**Computed mean nearest-neighbour distance and formation energy: crystals that contain niobium**

Quantum ESPRESSO 7.5 calculations with PBE give the mean nearest-neighbour distance and formation energy listed here for 9 crystals that contain niobium. The mean atomic mass follows directly from the composition and was not calculated.

```
crystal             mean atomic mass (u)  mean nearest-neighbour distance (Å)  formation energy (eV/atom)
NbW3 (P2/m)                          161                                2.769                      -0.061
Nb4AlTe8 (F-43m)                     109                                2.710                      -0.434
Ta4NbWCN5 (Pm)                        90                                2.075                      -0.963
HfNb5N6 (Cmmm)                        61                                2.195                      -1.125
NbV2Al (Ama2)                         55                                2.513                      -0.129
TiNbAl2Co4 (P-4m2)                    54                                2.521                      -0.294
Nb2RuWO8 (Cmm2)                       50                                1.997                      -2.083
SrTiNbSnO6 (F-43m)                    44                                2.162                      -2.534
NbFeO4 (I-4m2)                        35                                1.993                      -1.994
```

A higher formation energy is mostly found in crystals whose mean nearest-neighbour distance is larger. Compare Nb4AlTe8 and NbV2Al: the mean nearest-neighbour distance is larger for Nb4AlTe8 (2.710 Å, against 2.513 Å), but the formation energy is lower (-0.434 eV/atom, against -0.129 eV/atom). A further exception: SrTiNbSnO6 has a larger mean nearest-neighbour distance than NbFeO4, 2.162 Å against 1.993 Å, but its formation energy is lower, -2.534 eV/atom against -1.994 eV/atom. NbW3 has the largest mean nearest-neighbour distance in the table, 2.769 Å, and NbFeO4 the smallest, 1.993 Å.